**Results for films that contain tin: band gap and surface energy**

The table below lists the band gap and surface energy of 8 films that contain tin, as calculated with optB88-vdW in SIESTA.

| crystal | crystal structure | film | band gap (eV) | surface energy (J/m²) |
|---|---|---|---|---|
| CdSnO3(100) | C2/m | 5.8 Å | 1.0 | 0.8 |
| CdSnP2(110) | I-42d | 8.3 Å | 0.9 | 0.7 |
| Cd2SnO4(010) | Pbam | 5.1 Å | 0.8 | 1.2 |
| ZrSnS4(110) | Imma | 7.7 Å | 0.7 | 0.6 |
| Mg2Sn(111) | antifluorite | 7.8 Å | 0.4 | 0.6 |
| Ag3Sn(001) | Pmmn | 15.8 Å | 0.0 | 0.8 |
| SnSb(100) | I-4m2 | 9.1 Å | 0.0 | 0.5 |
| Ni3Sn4(110) | C2/m | 11.4 Å | 0.0 | 1.2 |

The values for band gap and surface energy appear unrelated in this table.